The following 7 crystals of space group R-3m are listed with their elastic constant C11 and formation energy, as calculated in SevenNet 0.13.0 with SevenNet-0.

```
crystal       C11 (GPa)  formation energy (eV/atom)
Rb4AsF               22                       −0.88
LiSbSe2              67                       −0.64
BaPbBr2F2            53                       −2.17
Al2PN                89                       −0.53
Nb7Cu6              209                        0.01
Co2Ni2RuSi10        188                       −0.43
WB3                 494                       −0.32
```

WB3 has the highest elastic constant C11 in the table (494 GPa), Rb4AsF the lowest (22 GPa). The table shows a tendency toward a higher formation energy in crystals with a higher elastic constant C11. The tendency does not hold for BaPbBr2F2 and Rb4AsF. Although the elastic constant C11 of BaPbBr2F2 (53 GPa) is higher than that of Rb4AsF (22 GPa), its formation energy (−2.17 eV/atom) is lower than that of Rb4AsF (−0.88 eV/atom).